## Formation energy, density, density of states near the Fermi level and mean nearest-neighbour distance for a set of crystals of space group P4/mmm that contain oxygen

The following values of formation energy, density, density of states near the Fermi level and mean nearest-neighbour distance were computed for 8 crystals of space group P4/mmm that contain oxygen. All calculations were performed with PBE in SIESTA 5.4.2.

| crystal | formation energy (eV/atom) | density (g/cm³) | DOS within 0.2 eV of the Fermi level (states/eV per atom) | mean nearest-neighbour distance (Å) |
|---|---|---|---|---|
| Cd2Hg2SO3 | −0.74 | 9.3 | 0.10 | 2.35 |
| K2ZrMoO6 | −2.44 | 4.4 | 0.11 | 2.16 |
| K2TiMoO6 | −2.36 | 4.3 | 0.10 | 2.10 |
| Ba2HfNbO6 | −3.21 | 7.4 | 0.25 | 2.25 |
| K2HfMoO6 | −2.46 | 5.6 | 0.11 | 2.15 |
| CdSnO2 | −0.99 | 7.2 | 0.12 | 2.47 |
| BaNb2PbO6 | −2.59 | 7.5 | 0.29 | 2.22 |
| NbSn2BiO6 | −1.42 | 6.8 | 0.20 | 2.25 |

The mean nearest-neighbour distance and the density are seen to rise together in most cases, so that crystals with a larger mean nearest-neighbour distance tend to show a higher density. Exceptions do occur. For CdSnO2, a mean nearest-neighbour distance of 2.47 Å is found together with a density of 7.2 g/cm³, and for BaNb2PbO6, a mean nearest-neighbour distance of 2.22 Å together with a density of 7.5 g/cm³. Thus CdSnO2 has the larger mean nearest-neighbour distance, but its density is lower.

The density ranges from 4.3 g/cm³ for K2TiMoO6 to 9.3 g/cm³ for Cd2Hg2SO3. If the crystals that contain potassium are taken separately, 3 in number, their mean density is found to be 4.8 g/cm³, compared with 7.6 g/cm³ for the remainder.